Maximum shift of a host atom and outward shift of the neighbours of point defects in crystals that contain carbon

For 10 point defects in crystals that contain carbon, we calculated the maximum shift of a host atom and outward shift of the neighbours with Tersoff, using LAMMPS 22 Jul 2025. The results are collected in the table below.

\begin{tabular}{lrrrr}
\hline
crystal & crystal structure & defect & max. shift of a host atom (Å) & mean outward shift of neighbours (Å) \\
\hline
Si4C & C2/m & C-on-Si antisite (site 2 of 4), cell of 30 atoms & 0.365 & -0.3 \\
Si11C & Pm & Si vacancy (site 8 of 11), cell of 23 atoms & 0.546 & 0.3 \\
SiC & P6\_3mc & C-on-Si antisite (site 2 of 2), −0.75\% biaxial strain in the (0001) plane, cell of 32 atoms & 0.207 & -0.2 \\
Si5C3 & Cm & C-on-Si antisite (next to 3 C), cell of 32 atoms & 0.336 & -0.2 \\
Si9C & R3m & Si vacancy (site 3 of 9), cell of 39 atoms & 0.076 & 0.0 \\
Si5C & P-6m2 & Si vacancy (site 1 of 5), cell of 35 atoms & 0.563 & 0.4 \\
Si2C & Imm2 & Si vacancy (next to 2 C), cell of 29 atoms & 0.381 & 0.3 \\
Si3C & Imm2 & Si vacancy (site 2 of 3), cell of 39 atoms & 0.366 & 0.3 \\
Si7C & P-4m2 & Si vacancy (site 2 of 4), cell of 31 atoms & 0.102 & 0.1 \\
Si15C & Amm2 & Si vacancy (site 5 of 11), cell of 31 atoms & 0.530 & 0.4 \\
\hline
\end{tabular}

Of all entries, the Si vacancy in Si5C shows the largest maximum shift of a host atom and the Si vacancy in Si9C the smallest, at 0.563 Å and 0.076 Å respectively. Crystals with a larger maximum shift of a host atom tend to have a larger outward shift of the neighbours as well, although the trend is not strict. An example that departs from the trend is the C-on-Si antisite in Si4C. Its maximum shift of a host atom of 0.365 Å lies above the 0.076 Å of the Si vacancy in Si9C, yet its outward shift of the neighbours is smaller: −0.3 Å against 0.0 Å. The tendency likewise fails for the C-on-Si antisite in Si5C3 and the Si vacancy in Si7C. At 0.336 Å, the maximum shift of a host atom of the C-on-Si antisite in Si5C3 is larger than the 0.102 Å of the Si vacancy in Si7C, while its outward shift of the neighbours, at −0.2 Å, is smaller than that of the Si vacancy in Si7C (0.1 Å). A similar maximum shift of a host atom does not imply a similar outward shift of the neighbours, as the C-on-Si antisite in Si4C and the Si vacancy in Si3C show: 0.365 Å and 0.366 Å in maximum shift of a host atom, but −0.3 Å and 0.3 Å in outward shift of the neighbours.